**Computed elastic constant C13 and mean nearest-neighbour distance for crystals of three elements**

This entry collects 6 crystals of three elements. For each one I list the elastic constant C13 and mean nearest-neighbour distance, calculated in UPET at the PET-OMAD-S level.

```
crystal           C13 (GPa)  mean nearest-neighbour distance (Å)
TiAlCu2 (P4mm)          126                                 2.53
In3AsN2 (I-4m2)          84                                 2.26
CuAuSn2 (P-3m1)          63                                 2.67
Be4Te3Se (P-4m2)         43                                 2.37
CaIn2Sn (P4/mmm)         32                                 3.25
NaAgCl2 (P4/mmm)         28                                 2.74
```

Where the mean nearest-neighbour distance is larger, the elastic constant C13 is usually lower. The rule is not strict. One exception is TiAlCu2: its mean nearest-neighbour distance is larger than that of In3AsN2 (2.53 Å against 2.26 Å), yet its elastic constant C13 is higher (126 GPa against 84 GPa). The elastic constant C13 runs from 28 GPa for NaAgCl2 up to 126 GPa for TiAlCu2.